## Calculated distance to the site's neighbours and maximum gap near the Fermi level for point defects in crystals that contain oxygen

The values below were calculated, not measured. They cover distance to the site's neighbours and maximum gap near the Fermi level for 14 point defects in crystals that contain oxygen and were obtained with r2SCAN in VASP.

| crystal | crystal structure | defect | mean distance to neighbours (Å) | max. gap near the Fermi level (eV) |
|---|---|---|---|---|
| YPO4 | I4_1/amd | As-doped, cell of 36 atoms | 1.683 | 5.4 |
| WPbO4 | P2_13 | Te-doped, cell of 24 atoms | 1.824 | 3.2 |
| SiO2 | rutile | 6.25% H | 1.843 | 4.3 |
| LuYTa2O8 | C2 | Nb-doped, cell of 24 atoms | 1.895 | 4.2 |
| GeO2 | P4_2/mnm | B-doped, cell of 24 atoms | 1.984 | 2.4 |
| SrTa2O6 | P4/mmm | Nb-doped, cell of 36 atoms | 1.990 | 2.5 |
| ScTaO4 | P2/c | Hf-doped, cell of 24 atoms | 2.078 | 4.4 |
| YAlO3 | R32 | 8.33% N | 2.105 | 2.6 |
| MgZnO2 | Pmmn | 25% Na | 2.235 | 2.7 |
| ZrHfO4 | I4_1/a | Y-doped, cell of 24 atoms | 2.273 | 4.7 |
| MgO | rock salt | P-doped, cell of 32 atoms | 2.328 | 3.8 |
| ThSiO4 | I4_1/amd | Y-doped, cell of 48 atoms | 2.388 | 5.7 |
| YScO3 | R3c | 8.33% Cl | 2.692 | 4.6 |
| Ba2ZrHfO6 | P4/mmm | Sr-doped, cell of 30 atoms | 2.930 | 3.9 |

Of the crystals listed, Y-doped ThSiO4 had the largest maximum gap near the Fermi level, 5.7 eV, and B-doped GeO2 the smallest maximum gap near the Fermi level, 2.4 eV. In this set, distance to the site's neighbours and maximum gap near the Fermi level appeared unrelated. Although Hf-doped ScTaO4 and YAlO3 with 8.33% N were close in distance to the site's neighbours (2.078 Å, 2.105 Å), their maximum gap near the Fermi level was not: 4.4 eV for Hf-doped ScTaO4, 2.6 eV for YAlO3 with 8.33% N.